Here are 15 crystals of space group P4/nmm. The columns show maximum zone-centre phonon frequency without LO shift, net spin moment per atom and minimum optical phonon frequency. These are calculated values. The method is PBEsol, and the program is the unnamed code.

```
crystal,"max. phonon at Γ, no LO shift (cm⁻¹)",net moment per atom (μB),min. optical phonon at Γ (cm⁻¹)
ThCo2Sn2,271.60,0.131,19.0
KLaMoO4,754.17,0.163,52.7
VAu,217.25,0.200,98.7
NiRuGe,285.76,0.207,93.3
LaMnPO,467.96,0.325,77.7
LaMnAs,278.15,0.327,89.5
LaCrPO,453.04,0.524,72.5
MnZnGe,284.64,0.614,100.7
LaCrSbO,388.22,0.624,72.5
MgMnGe,296.08,0.631,127.1
MnInGe,244.85,0.744,79.4
YMnAl,333.81,0.785,105.4
TiMnCo4Si2,388.78,0.871,118.9
TiMnCo4Pb2,246.85,0.880,55.9
Gd2BiN,495.94,3.496,43.9
```

The net spin moment per atom and the minimum optical phonon frequency show no clear relation in this table. The top value of the net spin moment per atom belongs to Gd2BiN: 3.496 μB. The bottom value belongs to ThCo2Sn2: 0.131 μB.